Below you will find 9 crystals of space group P4/mmm that contain oxygen. Their formation energy, density and mean nearest-neighbour distance were computed with PBEsol in Quantum ESPRESSO 7.5. We list the mean atomic mass for reference. It is obtained from the formula alone.

| crystal | mean atomic mass (u) | formation energy (eV/atom) | density (g/cm³) | mean nearest-neighbour distance (Å) |
|---|---|---|---|---|
| Ca2SO | 32.05 | -2.368 | 2.890 | 2.64 |
| Hf3SnPb2O9 | 80.84 | -2.557 | 9.677 | 2.22 |
| Ba2CaTa3O9 | 66.77 | -2.947 | 8.374 | 2.18 |
| KNaNb2O6 | 34.39 | -2.585 | 4.580 | 2.15 |
| BaTi2SnO6 | 44.78 | -2.758 | 6.079 | 2.12 |
| CsNb2TlO7 | 57.74 | -2.039 | 6.229 | 2.11 |
| ScNbCd2O6 | 45.87 | -2.057 | 6.000 | 2.09 |
| CsNb2InO7 | 49.59 | -2.165 | 5.472 | 2.09 |
| Mg2AgH3O | 25.07 | -0.553 | 3.714 | 2.01 |

On the whole, a larger mean nearest-neighbour distance goes with a lower formation energy in this table. Expect some exceptions. The tendency does not hold for Ca2SO and BaTi2SnO6. The mean nearest-neighbour distance of Ca2SO is 2.64 Å and that of BaTi2SnO6 is 2.12 Å, but the formation energy of Ca2SO (-2.368 eV/atom) is higher than that of BaTi2SnO6 (-2.758 eV/atom). Among these crystals, Mg2AgH3O has the highest formation energy (-0.553 eV/atom) and Ba2CaTa3O9 the lowest (-2.947 eV/atom).